## Minimum direct gap and effective electron mass of crystals that contain indium

The minimum direct gap and effective electron mass shown below were not measured but calculated, with PBE in GPAW 26.7.0, for 7 crystals that contain indium. The geometry of each crystal was taken from a previous relaxation, which used r2SCAN as its method. The mean atomic mass is listed only for comparison, since it can be found from the formula without any calculation.

| crystal | structure | minimum direct gap (eV) | electron mass (mₑ) | mean atomic mass (u) |
|---|---|---|---|---|
| Sc3Zn2InO8 | R-3m | 3.00 | 0.349 | 36.3 |
| ZnInSiN3 | Cc | 1.92 | 0.233 | 41.7 |
| InBr | Cmcm | 1.34 | 0.226 | 97.4 |
| Ba2YInSe5 | Cmc2_1 | 1.21 | 0.218 | 97.0 |
| InAgO2 | R-3m | 1.05 | 0.298 | 63.7 |
| In2Se3 | Pnma | 0.91 | 0.155 | 93.3 |
| InCdS2Cl | P2/m | 0.79 | 0.194 | 65.4 |

Of all the crystals listed, Sc3Zn2InO8 has the largest effective electron mass (0.349 mₑ) and In2Se3 the smallest (0.155 mₑ). The effective electron mass and the minimum direct gap generally go up together here: where the effective electron mass is larger, the minimum direct gap is usually larger too. The comparison of InAgO2 with InBr goes against the trend. Although InAgO2 has the larger effective electron mass of the two, 0.298 mₑ rather than 0.226 mₑ, its minimum direct gap is smaller: 1.05 eV against 1.34 eV.